The table lists the mean nearest-neighbour distance and band gap of 9 crystals that contain cadmium, as calculated with RPBE in SIESTA.

```
crystal     structure  mean nearest-neighbour distance (Å)  band gap (eV)
MgCdTe2          P3m1                                 2.86          1.398
Zn2Cd2SeS3         Pm                                 2.47          1.142
Cd2HgS3        P6_3mc                                 2.59          0.702
ZnCdO2           P3m1                                 2.06          0.246
Mg3Cd        P6_3/mmc                                 3.16          0.000
La2GaCd          Amm2                                 3.16          0.000
La2CdRh2       P4/mbm                                 2.96          0.000
La2CdSi          Amm2                                 3.04          0.000
CdAu4            R-3m                                 2.98          0.000
```

Mean nearest-neighbour distance and band gap tend to run in opposite directions: where the mean nearest-neighbour distance is larger, the band gap is mostly smaller. This does not hold for every pair. MgCdTe2 has a larger mean nearest-neighbour distance than ZnCdO2 (2.86 Å against 2.06 Å), but a larger band gap (1.398 eV against 0.246 eV).